Table of volumes per atom for crystals that contain lead

The table below gives the volumes per atom of 16 crystals that contain lead, calculated with rev-vdW-DF2 in VASP. The mean atomic mass follows from the formula alone and was not calculated.

```
crystal      structure  volume per atom (Å³)  mean atomic mass (u)
FePbCO2         P4/mmm                11.745                  61.4
TiNbPb2O6         Pmm2                12.894                  65.1
VPbCO             P3m1                15.844                  71.5
GePbC2           P-6m2                18.053                  76.0
GePbO2            P4mm                16.508                  78.0
Sn2PbO3         P4/nmm                18.846                  82.1
CuPb2Cl2O2      I4/mmm                18.165                  83.0
SnPbBr2O2         P4mm                20.660                  86.3
CaSn2PbI4F4       P4mm                25.496                  89.0
SnPbO2            Pbcm                19.049                  89.5
GePbSeC            R3m                19.996                  92.7
Pb2OF2            C2/m                20.404                  93.7
PbO          rock salt                17.837                 111.6
PbIF            P4/nmm                26.544                 117.7
PbS           P6_3/mmc                32.299                 119.6
Pb2SeO           P-4m2                23.991                 127.3
```

Of the crystals in the table, PbS has the largest volume per atom, at 32.299 Å³, and FePbCO2 has the smallest volume per atom, at 11.745 Å³. The volume per atom and the mean atomic mass tend to rise together: crystals with a larger volume per atom mostly show a higher mean atomic mass.

An exception can be seen in SnPbBr2O2, whose volume per atom (20.660 Å³) is larger than that of PbO (17.837 Å³), while its mean atomic mass (86.3 u) is lower than that of PbO (111.6 u). A further exception concerns CaSn2PbI4F4 and Pb2OF2: CaSn2PbI4F4 has the larger volume per atom of the two (25.496 Å³ against 20.404 Å³), yet its mean atomic mass is lower than that of Pb2OF2 (89.0 u against 93.7 u).